### Calculated distance to the site's neighbours, change in volume per atom and density of states near the Fermi level of point defects in crystals that contain zirconium

We ran PBE calculations in Quantum ESPRESSO 7.5 for 14 point defects in crystals that contain zirconium. The table shows the resulting distance to the site's neighbours, change in volume per atom and density of states near the Fermi level.

```
crystal	crystal structure	defect	mean distance to neighbours (Å)	change in volume (%)	DOS within 0.4 eV of the Fermi level (states/eV per atom)
ZrHfTi2Si8	Cm	W-doped, cell of 24 atoms	2.686	-0.331	0.4
ZrC	rock salt	25% Ta	2.320	-4.229	0.2
Zr3HfC2N2	Cm	25% S	2.499	5.546	0.3
ZrHf4C5	R-3m	20% B	2.431	2.211	0.2
Zr5AgSb3	P6_3/mcm	10% Hf	3.243	-0.225	0.7
Zr2FeCo3	R-3m	12.5% Na	2.919	0.218	1.1
Zr2Hf2WC5	R-3m	20% N	2.324	-1.410	0.3
Zr	Cmcm	6.25% Ca, −1.5% biaxial strain in the (10-10) plane	3.249	0.955	1.1
ZrNi2	cubic Laves	Na-doped, cell of 24 atoms	2.924	-0.445	1.0
Zr2Hf3C5	R-3m	Sc-doped, cell of 30 atoms	2.355	0.052	0.2
ZrHf3Nb2N6	P3m1	P-doped, cell of 36 atoms	2.449	2.960	0.4
ZrWN2	P-6m2	Ta-doped, cell of 32 atoms	2.138	0.387	0.4
ZrTiC2	R-3m	Hf-doped, cell of 28 atoms	2.300	-0.280	0.2
ZrHf	R-3m	25% Sc	3.191	0.350	1.5
```

Zr with 6.25% Ca has the largest distance to the site's neighbours, at 3.249 Å. Ta-doped ZrWN2 has the smallest distance to the site's neighbours, at 2.138 Å. In most cases, the crystal with the higher density of states near the Fermi level also has the larger distance to the site's neighbours. The trend fails for Ta-doped ZrWN2 and ZrHf4C5 with 20% B. Ta-doped ZrWN2 has the higher density of states near the Fermi level of the two, 0.4 states/eV per atom against 0.2 states/eV per atom. Still, its distance to the site's neighbours is smaller, at 2.138 Å against 2.431 Å. Crystals that contain carbon (6 of them) average 2.372 Å in distance to the site's neighbours, the rest 2.850 Å.